Listed below are 9 point defects in crystals that contain zinc with their density of states near the Fermi level and outward shift of the neighbours, calculated in the unnamed plane-wave code at the PBEsol level.

```json
[
  {"crystal": "ZnCu7", "crystal structure": "P2/m", "defect": "Zn vacancy, cell of 31 atoms", "DOS within 0.4 eV of the Fermi level (states/eV per atom)": 0.313, "mean outward shift of neighbours (Å)": -0.039},
  {"crystal": "Sr3Zn4Sb4", "crystal structure": "Immm", "defect": "Sr vacancy (17-fold site), cell of 32 atoms", "DOS within 0.4 eV of the Fermi level (states/eV per atom)": 0.337, "mean outward shift of neighbours (Å)": -0.058},
  {"crystal": "Zn2NiCu", "crystal structure": "Pmmm", "defect": "Cu-on-Ni antisite, cell of 32 atoms", "DOS within 0.4 eV of the Fermi level (states/eV per atom)": 0.367, "mean outward shift of neighbours (Å)": 0.013},
  {"crystal": "CaZnNiP2", "crystal structure": "I-4m2", "defect": "P vacancy, cell of 24 atoms", "DOS within 0.4 eV of the Fermi level (states/eV per atom)": 0.385, "mean outward shift of neighbours (Å)": -0.216},
  {"crystal": "ZnAgPt2", "crystal structure": "Pmmm", "defect": "Pt vacancy, +1% biaxial strain in the (100) plane, cell of 31 atoms", "DOS within 0.4 eV of the Fermi level (states/eV per atom)": 0.393, "mean outward shift of neighbours (Å)": -0.036},
  {"crystal": "TiZnTe4", "crystal structure": "P2/m", "defect": "Ti vacancy, cell of 23 atoms", "DOS within 0.4 eV of the Fermi level (states/eV per atom)": 0.499, "mean outward shift of neighbours (Å)": 0.241},
  {"crystal": "ZnPdRuPb", "crystal structure": "P4mm", "defect": "Pd-on-Zn antisite, cell of 32 atoms", "DOS within 0.4 eV of the Fermi level (states/eV per atom)": 0.539, "mean outward shift of neighbours (Å)": 0.018},
  {"crystal": "ZnFe2Ni3", "crystal structure": "Pmmm", "defect": "Zn-on-Ni antisite (next to 8 Fe and 4 Ni), cell of 36 atoms", "DOS within 0.4 eV of the Fermi level (states/eV per atom)": 0.752, "mean outward shift of neighbours (Å)": 0.028},
  {"crystal": "Th3LaZn2", "crystal structure": "Fmm2", "defect": "Zn vacancy, cell of 23 atoms", "DOS within 0.4 eV of the Fermi level (states/eV per atom)": 1.201, "mean outward shift of neighbours (Å)": 0.123}
]
```

The outward shift of the neighbours and the density of states near the Fermi level tend to rise together: where the outward shift of the neighbours is larger, the density of states near the Fermi level is mostly higher as well. Compared with the P vacancy in CaZnNiP2, the Zn vacancy in ZnCu7 has a larger outward shift of the neighbours (-0.039 Å against -0.216 Å) but a density of states near the Fermi level that is lower (0.313 states/eV per atom against 0.385 states/eV per atom). This pair runs against the tendency. A further exception concerns the Ti vacancy in TiZnTe4 and the Zn-on-Ni antisite in ZnFe2Ni3: the Ti vacancy in TiZnTe4 has the larger outward shift of the neighbours (0.241 Å against 0.028 Å), yet its density of states near the Fermi level is lower (0.499 states/eV per atom against 0.752 states/eV per atom).